Calculated mean nearest-neighbour distance, band gap and work function are given for 12 films with (010) faces, using r2SCAN as implemented in VASP.

| crystal | crystal structure | film | mean nearest-neighbour distance (Å) | band gap (eV) | work function (eV) |
|---|---|---|---|---|---|
| Ag2PdO2(010) | Immm | 9.0 Å | 2.140 | 0.000 | 4.9 |
| Ni2SiGe(010) | Pmc2_1 | 5.6 Å | 2.259 | 0.000 | 4.4 |
| TiMoP2(010) | Imm2 | 4.9 Å | 2.386 | 0.000 | 4.5 |
| NiGe(010) | Pnma | 5.1 Å | 2.299 | 0.000 | 4.5 |
| RuSb2(010) | Pnnm | 6.7 Å | 2.573 | 0.000 | 4.9 |
| TaNbAsP(010) | Cm | 6.7 Å | 2.482 | 0.000 | 4.8 |
| Mg2Cu(010) | Fddd | 4.5 Å | 2.526 | 0.000 | 3.6 |
| PtRu5(010) | Pmmn | 12.9 Å | 2.599 | 0.000 | 5.2 |
| TiSi(010) | Cmmm | 10.3 Å | 2.630 | 0.000 | 3.6 |
| Nb3CN2(010) | Amm2 | 13.7 Å | 2.062 | 0.000 | 4.3 |
| Rb2Pd3Se4(010) | Fddd | 8.5 Å | 2.660 | 0.000 | 4.5 |
| ZrNi(010) | Cmcm | 14.8 Å | 2.628 | 0.000 | 3.7 |

Within this table, mean nearest-neighbour distance gives little indication of work function.